**Crystals of space group P6_3mc: calculated volume per atom, band gap and density**

This table collects calculated volume per atom, band gap and density for 10 crystals of space group P6_3mc, obtained with LDA in Quantum ESPRESSO.

| crystal | volume per atom (Å³) | band gap (eV) | density (g/cm³) |
|---|---|---|---|
| AlB2N3 | 7.246 | 3.584 | 3.46 |
| MoN | 9.659 | 0.000 | 9.45 |
| TiC | 11.231 | 0.000 | 4.43 |
| Li2SeO | 12.467 | 0.000 | 3.62 |
| HfC | 13.741 | 0.000 | 11.51 |
| Na2SeO | 17.440 | 0.000 | 3.36 |
| LiZnSb | 18.958 | 0.445 | 5.67 |
| ReTeS | 19.691 | 0.000 | 9.72 |
| MoTeS | 20.043 | 0.264 | 7.06 |
| K2SeO | 22.350 | 0.804 | 3.22 |

Across the table, knowing the volume per atom of a crystal says little about its band gap. The volume per atom ranges from 7.246 Å³ for AlB2N3 to 22.350 Å³ for K2SeO. With LDA, volumes usually come out slightly too small and densities slightly too high.